I calculated the Young's modulus and density of 6 crystals of space group Im-3m with LDA, using VASP 6.6.1, and the table lists the results.

| crystal | Young's modulus (GPa) | density (g/cm³) |
|---|---|---|
| AlNi4Ge3 | 96 | 8.316 |
| Cs3KCl4 | 36 | 4.000 |
| Ba4Zr3HfO12 | 267 | 6.923 |
| CsK3Cl4 | 38 | 3.066 |
| Se3S | 38 | 5.555 |
| Al3Ni4Ge | 187 | 7.011 |

I find the highest Young's modulus for Ba4Zr3HfO12 and the lowest for Cs3KCl4, at 267 GPa and 36 GPa respectively. Where one crystal has a higher Young's modulus than another, its density is usually higher too. The density of Ba4Zr3HfO12 is lower than that of AlNi4Ge3 (6.923 g/cm³ against 8.316 g/cm³), even though Ba4Zr3HfO12 has the higher Young's modulus (267 GPa against 96 GPa). Volumes from LDA are usually a little below the measured values, so the densities are a little too high.